### Table of mean nearest-neighbour distance, minimum optical phonon frequency, band gap and maximum zone-centre phonon frequency without LO shift: crystals that contain selenium

The table below lists the mean nearest-neighbour distance, minimum optical phonon frequency, band gap and maximum zone-centre phonon frequency without LO shift of 8 crystals that contain selenium, all calculated with PBE in VASP 6.6.1.

```
crystal           mean nearest-neighbour distance (Å)  min. optical phonon at Γ (cm⁻¹)  band gap (eV)  max. phonon at Γ, no LO shift (cm⁻¹)
TaSe4 (P4/mcc)                                   2.61                             89.7           0.00                                 219.0
AlTlSeS (P4/mmm)                                 2.80                           -206.6           0.00                                 200.0
IrSe2 (Pa-3)                                     2.52                             25.9           0.00                                 225.2
MgZn3Se4 (Pm-3m)                                 2.70                             30.4           0.00                                 224.8
MgHgTeSe (P3m1)                                  2.72                             31.7           0.24                                 232.8
MgCd4Se5 (R3m)                                   2.66                             24.1           0.73                                 286.9
Mg2Cd2TeSe3 (Cm)                                 2.65                             35.5           1.02                                 277.7
HfSe2 (I-42d)                                    2.53                             43.3           2.01                                 237.3
```

Maximum zone-centre phonon frequency without LO shift and band gap broadly go together here: a higher maximum zone-centre phonon frequency without LO shift usually comes with a larger band gap. MgCd4Se5 goes against this: its maximum zone-centre phonon frequency without LO shift is higher than that of HfSe2 (286.9 cm⁻¹ against 237.3 cm⁻¹), yet its band gap is smaller (0.73 eV against 2.01 eV). Negative frequencies in the phonon table stand for imaginary frequencies, which means the structure is not stable in this form.